Computed band gaps across crystals that contain beryllium

So far, 13 crystals that contain beryllium have been calculated with PBEsol in Quantum ESPRESSO 7.5, and their band gaps are listed in the table. The crystal structures used here had been relaxed beforehand with PBE. The mean atomic mass is not a calculated result but follows from the formula.

| crystal | structure | band gap (eV) | mean atomic mass (u) |
|---|---|---|---|
| BeCd2HgTe4 | Pm | 0.47 | 118 |
| BeCd2HgSe4 | Pm | 0.34 | 94 |
| BeTe | wurtzite | 2.10 | 68 |
| Zn2BeHgS4 | P3m1 | 0.92 | 59 |
| ZnBeO2 | P3m1 | 2.08 | 27 |
| HfBe12 | I4/mmm | 0.00 | 22 |
| ZnBe3O4 | Amm2 | 3.48 | 20 |
| BeSO4 | I-4 | 6.92 | 18 |
| CaBe3O4 | Amm2 | 3.68 | 16 |
| BeSiN2 | P-6m2 | 0.00 | 16 |
| BeSiN2 | P3m1 | 2.74 | 16 |
| BeF2 | P6_222 | 8.07 | 16 |
| TiBe12 | I4/mmm | 0.00 | 12 |

Here, band gap seems unrelated to mean atomic mass. Averaged over the 4 crystals that contain oxygen, the band gap is 4.04 eV, compared with 1.63 eV for all others. Measured band gaps are usually larger than those calculated with PBEsol. Some of these crystals exist only on paper, and calculations like these do not tell whether all of them can be made.